Point defects in crystals that contain magnesium, with calculated maximum atomic spin moment and gap between filled and empty levels

Calculations with PBEsol0 in VASP 6.6.1 gave the maximum atomic spin moment and gap between filled and empty levels shown here. The table contains 7 point defects in crystals that contain magnesium. A prior relaxation with PBE provided the structures for these calculations.

```
crystal	crystal structure	defect	max. spin moment of an atom (μB)	gap between filled and empty levels (eV)
MgZnO2	R3m	P-doped, +3% biaxial strain in the (0001) plane, cell of 28 atoms	0.347	0.000
SrMg2N2	P-3m1	C-doped, cell of 30 atoms	0.338	0.000
MgZn3O4	P3m1	N-doped, cell of 32 atoms	0.453	0.000
LiMgVO4	Cmcm	P-doped, cell of 28 atoms	0.386	0.000
La3Mg3Ga2Tl	P3	Ga vacancy (next to 3 La and 6 Mg), cell of 26 atoms	0.137	0.978
MgCd2S3	I-4m2	As-doped, cell of 30 atoms	0.267	1.415
Mg3ZnO4	P4/mmm	Cu-doped, cell of 32 atoms	0.721	3.512
```

Cu-doped Mg3ZnO4 has the largest maximum atomic spin moment, with 0.721 μB. The Ga vacancy in La3Mg3Ga2Tl has the smallest, with 0.137 μB. In this table, the gap between filled and empty levels does not follow the maximum atomic spin moment in any clear way. The mean maximum atomic spin moment is 0.477 μB for the 4 crystals that contain oxygen. It is 0.247 μB for the remaining crystals.